**Computed electron affinity, ionisation energy and minimum direct gap for films that contain tellurium**

These are calculated values, not measured ones: electron affinity, ionisation energy and minimum direct gap for 8 films that contain tellurium, computed with LDA using PySCF. The crystal structures were relaxed with PBE beforehand, and these calculations use those geometries.

```
crystal	crystal structure	film	electron affinity (eV)	ionisation energy (eV)	minimum direct gap (eV)
Li2Te(111)	–	11 Å, Li at the surface	1.89	4.9	2.990
CdTe(10-10)	wurtzite	4.0 Å	3.90	5.7	1.755
GeSn4Te4Se(11-20)	R3m	4.4 Å	4.15	4.9	0.844
PbTe(001)	rock salt	16.4 Å	4.18	5.0	0.818
Pb3Te2Se(10-10)	P-3m1	15.8 Å	4.29	4.8	0.561
Ge2SnTe3(010)	Cm	8.6 Å	4.37	5.0	0.814
Ge2SnTe2S(010)	Cm	6.3 Å	4.43	5.0	0.852
TlMo3Te3(0001)	P6_3/m	9.2 Å	4.59	4.8	0.197
```

The minimum direct gap ranges from 0.197 eV for TlMo3Te3(0001) up to 2.990 eV for Li2Te(111). There is a tendency for the electron affinity to be smaller where the minimum direct gap is larger. Compare Ge2SnTe2S(010) with PbTe(001): at 0.852 eV against 0.818 eV, the minimum direct gap of Ge2SnTe2S(010) is larger, while its electron affinity of 4.43 eV is larger than the 4.18 eV of PbTe(001).